Here are 9 cadmium-doped crystals that contain phosphorus. For each one we give the distance to the site's neighbours, change in volume per atom and maximum gap near the Fermi level, calculated with r2SCAN in the unnamed code.

| crystal | crystal structure | defect | mean distance to neighbours (Å) | change in volume (%) | max. gap near the Fermi level (eV) |
|---|---|---|---|---|---|
| BP | zinc blende | Cd-doped, cell of 54 atoms | 2.302 | 3.347 | 0.793 |
| AuPS4 | I-4 | Cd-doped, cell of 24 atoms | 2.558 | 2.763 | 1.332 |
| Zn3P2 | P4_2/nmc | Cd-doped, cell of 40 atoms | 2.597 | 1.386 | 0.653 |
| Al2In2AsP3 | Pmm2 | Cd-doped, cell of 32 atoms | 2.563 | 1.329 | 1.744 |
| AlGa2P3 | P3m1 | Cd-doped, cell of 36 atoms | 2.511 | 1.135 | 1.547 |
| GaIn3SbP3 | R3m | Cd-doped, cell of 32 atoms | 2.626 | 1.097 | 0.416 |
| InP | wurtzite | Cd-doped, cell of 36 atoms | 2.559 | -0.157 | 1.078 |
| Al3In5As4P4 | Cm | Cd-doped, cell of 32 atoms | 2.591 | -0.311 | 0.992 |
| In6SbAsP4 | C222 | Cd-doped, cell of 24 atoms | 2.641 | -0.315 | 0.366 |

Of all crystals here, Cd-doped In6SbAsP4 has the largest distance to the site's neighbours: 2.641 Å. Cd-doped BP has the smallest distance to the site's neighbours: 2.302 Å. In most cases a larger maximum gap near the Fermi level goes with a smaller distance to the site's neighbours. Take Cd-doped Al2In2AsP3 and Cd-doped BP. The maximum gap near the Fermi level of Cd-doped Al2In2AsP3 is larger, 1.744 eV against 0.793 eV. But its distance to the site's neighbours is larger, 2.563 Å against 2.302 Å. The 5 crystals that contain indium have a mean distance to the site's neighbours of 2.596 Å. For the others the mean is 2.492 Å.